Below are the formation energy, Young's modulus, linear thermal expansion coefficient at 300 K and entropy at 298 K of 11 crystals that contain scandium. The calculations used PBEsol as implemented in VASP. The calculations do not tell us if every crystal here can be made. Some of them have not been made and exist only on paper.

| crystal | structure | formation energy (eV/atom) | Young's modulus (GPa) | linear thermal expansion at 300 K (×10⁻⁶/K) | entropy at 298 K (J/(K·mol of atoms)) |
|---|---|---|---|---|---|
| Li3ScPd4 | Im-3m | -0.55 | 110 | 16 | 29.98 |
| ScInPd2 | Heusler | -0.85 | 115 | 13 | 39.54 |
| Sc4NiPd3Sb4 | P-43m | -1.04 | 143 | 10 | 32.76 |
| Sc4As3P | Pm-3m | -1.44 | 147 | 10 | 27.72 |
| ScAlN2 | P-4m2 | -1.51 | 156 | 3 | 13.88 |
| ScAl2N3 | I-4m2 | -1.49 | 184 | 3 | 12.66 |
| ScAl3N4 | Cm | -1.51 | 212 | 3 | 12.26 |
| Y2ScInN4 | P4mm | -1.38 | 228 | 10 | 21.48 |
| ScAlIn2N4 | Cmmm | -0.65 | 294 | 13 | 20.58 |
| YSc2N3 | I4/mmm | -1.96 | 349 | 10 | 18.61 |
| YSc3B8 | P6/mmm | -0.80 | 424 | 6 | 12.21 |

The Young's modulus is highest for YSc3B8, at 424 GPa, and lowest for Li3ScPd4, at 110 GPa. There is a tendency for the entropy at 298 K to be lower when the Young's modulus is higher. Y2ScInN4 and ScAlN2 go against this tendency. Y2ScInN4 has the higher Young's modulus (228 GPa against 156 GPa), yet its entropy at 298 K is higher: 21.48 J/(K·mol of atoms) against 13.88 J/(K·mol of atoms). The mean Young's modulus is 334 GPa among the 3 crystals that contain yttrium and 170 GPa among the rest.